Let me start with what is in the table: 10 crystals of 5 elements and their formation energy, volume per atom and density, each value from a MACE calculation with MACE-MPA-0+D3(BJ).

```
crystal               formation energy (eV/atom)  volume per atom (Å³)  density (g/cm³)
BaZrHfPbO6 (Pmmm)                          -3.11                14.664             8.04
Sr4ZrHfSn2O12 (I4/m)                       -3.03                13.688             6.37
BaSrZrSnO6 (Pmmm)                          -2.96                14.409             6.12
KLaZrSnO6 (P-42c)                          -2.87                13.697             5.87
BaSrZrPbO6 (F-43m)                         -2.68                15.286             6.73
NaHfTiBiO6 (F-43m)                         -2.65                12.610             7.30
CaLiSnHO4 (P2_1)                           -2.15                12.567             3.81
Li4Cd2SiGeO8 (C2)                          -2.14                12.178             4.10
ScAl2CNO (R-3m)                            -1.76                11.022             3.54
ZrSi2GeSn2N8 (Pm)                          -0.56                13.612             4.96
```

As a rough rule in this table, a higher density goes along with a larger volume per atom, with some exceptions. One exception is NaHfTiBiO6 against BaSrZrSnO6: NaHfTiBiO6 has the higher density (7.30 g/cm³ against 6.12 g/cm³), yet its volume per atom is smaller, 12.610 Å³ against 14.409 Å³. Density is the mean atomic mass divided by the volume per atom. With the mass in u and the volume in Å³, multiply by 1.6605 to get g/cm³. Of all the crystals here, BaSrZrPbO6 gives the largest volume per atom, 15.286 Å³, and ScAl2CNO the smallest volume per atom, 11.022 Å³. Here's one grouping: 6 crystals that contain zirconium, with a mean volume per atom of 14.226 Å³, and the others, with a mean of 12.094 Å³.